We calculated the mean nearest-neighbour distance, work function and density of states near the Fermi level for 11 films that contain nitrogen with PBE in Quantum ESPRESSO 7.5, and the results are listed below.

| crystal | crystal structure | film | mean nearest-neighbour distance (Å) | work function (eV) | DOS within 0.2 eV of the Fermi level (states/eV per atom) |
|---|---|---|---|---|---|
| Ti2PN(11-20) | R-3m | 4.8 Å | 2.192 | 4.2 | 0.5 |
| HfMoN2(11-20) | P-6m2 | 8.9 Å | 2.123 | 4.0 | 0.5 |
| Zr2HfN3(10-10) | – | 8 Å, Hf at the surface | 2.234 | 3.7 | 0.4 |
| Hf2Ti2CN3(11-20) | R-3m | 6.3 Å | 2.083 | 3.5 | 0.5 |
| ZrTi5N6(010) | C2/m | 9.2 Å | 2.056 | 3.2 | 0.4 |
| Hf4N3(100) | I4/mmm | 9.1 Å | 2.207 | 2.9 | 0.6 |
| Ti4CN3(110) | P4/mmm | 4.3 Å | 2.059 | 2.9 | 0.5 |
| Zr3Ti2N5(100) | C2/m | 10.6 Å | 2.118 | 2.8 | 0.5 |
| ZrTiNbN3(010) | Imm2 | 4.4 Å | 2.158 | 2.7 | 0.5 |
| Sr2Ca3N10(100) | – | 9 Å, Sr at the surface | 1.620 | 2.2 | 0.6 |
| Ba4Ca6N5(11-20) | – | 9 Å, Ba at the surface | 2.369 | 2.0 | 0.4 |

Of all the crystals in the table, Ti2PN(11-20) has the largest work function, 4.2 eV, and Ba4Ca6N5(11-20) has the smallest, 2.0 eV. If you compare the work function with the density of states near the Fermi level, no clear pattern shows up in this table. We can split the table into two groups: 4 crystals that contain hafnium, with a mean work function of 3.5 eV, and the rest, with a mean of 2.9 eV.